### Density, lattice parameter c and formation energy of crystals of the NiAs type

For 20 crystals of the NiAs type, we calculated the density, lattice parameter c and formation energy with PBE, using Quantum ESPRESSO 7.5. The results are collected in the following table.

| crystal | density (g/cm³) | c (Å) | formation energy (eV/atom) |
|---|---|---|---|
| MoAs | 8.7 | 6.76 | -0.1735 |
| RhTe | 9.3 | 5.70 | -0.2539 |
| PdSe | 8.2 | 5.77 | -0.2548 |
| GaSe | 5.7 | 6.77 | -0.3519 |
| TcN | 9.6 | 5.67 | 0.0902 |
| CoSi | 5.8 | 5.03 | -0.3623 |
| CuRh | 10.4 | 8.59 | 0.0813 |
| TiTe | 6.8 | 7.26 | -0.6068 |
| CaSi | 2.3 | 9.06 | -0.0534 |
| FeSb | 8.3 | 5.00 | 0.0545 |
| NiSi | 5.6 | 4.81 | -0.3890 |
| BAs | 5.6 | 5.44 | 0.9861 |
| NiGe | 7.7 | 4.94 | -0.2759 |
| CoCu | 8.9 | 8.47 | 0.1490 |
| NiPd | 10.2 | 8.49 | 0.0768 |
| CrSb | 7.0 | 5.88 | 0.1047 |
| ScN | 4.1 | 5.52 | -1.6033 |
| NiSb | 8.5 | 5.16 | -0.2399 |
| TaCu | 12.4 | 4.69 | 0.5873 |
| CoTe | 8.7 | 5.31 | 0.0269 |

Looking at the lattice parameter c column, the values range from 4.69 Å for TaCu up to 9.06 Å for CaSi. For these crystals, the lattice parameter c and the formation energy appear to be unrelated.